Calculated density of states near the Fermi level and formation energy of crystals that contain niobium

The table lists the density of states near the Fermi level and formation energy of 13 crystals that contain niobium. All values were calculated with PBEsol in the unnamed code.

```json
[
  {"crystal": "Nb3MoN4 (Pmm2)", "DOS within 0.2 eV of the Fermi level (states/eV per atom)": 0.2, "formation energy (eV/atom)": -1.078},
  {"crystal": "NbAl3 (I4/mmm)", "DOS within 0.2 eV of the Fermi level (states/eV per atom)": 0.1, "formation energy (eV/atom)": -0.431},
  {"crystal": "NbAl6W2 (C222)", "DOS within 0.2 eV of the Fermi level (states/eV per atom)": 0.8, "formation energy (eV/atom)": -0.047},
  {"crystal": "CaNb2PbO6 (P4/mmm)", "DOS within 0.2 eV of the Fermi level (states/eV per atom)": 0.3, "formation energy (eV/atom)": -2.440},
  {"crystal": "Sr2NbRuO6 (I4/m)", "DOS within 0.2 eV of the Fermi level (states/eV per atom)": 0.3, "formation energy (eV/atom)": -2.521},
  {"crystal": "Nb4Ru2CN (P-3m1)", "DOS within 0.2 eV of the Fermi level (states/eV per atom)": 0.7, "formation energy (eV/atom)": -0.501},
  {"crystal": "Nb2W (I4/mmm)", "DOS within 0.2 eV of the Fermi level (states/eV per atom)": 0.9, "formation energy (eV/atom)": -0.038},
  {"crystal": "NbO2 (fluorite)", "DOS within 0.2 eV of the Fermi level (states/eV per atom)": 1.2, "formation energy (eV/atom)": -2.412},
  {"crystal": "NbMo2 (P-3m1)", "DOS within 0.2 eV of the Fermi level (states/eV per atom)": 0.5, "formation energy (eV/atom)": -0.088},
  {"crystal": "NbMnSi2 (P2_1)", "DOS within 0.2 eV of the Fermi level (states/eV per atom)": 0.7, "formation energy (eV/atom)": -0.414},
  {"crystal": "NbVO4 (P-4m2)", "DOS within 0.2 eV of the Fermi level (states/eV per atom)": 0.3, "formation energy (eV/atom)": -2.423},
  {"crystal": "ErNbO4 (I-4m2)", "DOS within 0.2 eV of the Fermi level (states/eV per atom)": 1.1, "formation energy (eV/atom)": -2.993},
  {"crystal": "TaNb2CN2 (P-6m2)", "DOS within 0.2 eV of the Fermi level (states/eV per atom)": 0.4, "formation energy (eV/atom)": -0.995}
]
```

The density of states near the Fermi level and the formation energy are not clearly related here.